Calculated mean nearest-neighbour distances of crystals that contain aluminium

Using VASP with TPSS, mean nearest-neighbour distances were computed for 8 crystals that contain aluminium, and these values make up the table below. Mean atomic masses need no calculation of this kind, since they follow from the formula.

```
crystal      structure  mean atomic mass (u)  mean nearest-neighbour distance (Å)
TiAlAu        P6_3/mmc                    91                                 2.66
Al2GaInP4         Amm2                    45                                 2.39
Al2GaAsP2         P3m1                    43                                 2.39
AlP        zinc blende                    29                                 2.38
GaAlP2           P-4m2                    40                                 2.37
Al2InBP4          P3m1                    38                                 2.26
Al5InN6           P3m1                    28                                 1.91
Al3BN4           P-43m                    18                                 1.74
```

Reading down the column, TiAlAu has the largest mean nearest-neighbour distance, 2.66 Å, and Al3BN4 the smallest, 1.74 Å. As a rule, though not without exceptions, a higher mean atomic mass goes together with a larger mean nearest-neighbour distance in this table. GaAlP2 runs against this trend. Its mean atomic mass is higher than that of AlP (40 u against 29 u), yet its mean nearest-neighbour distance is smaller (2.37 Å against 2.38 Å).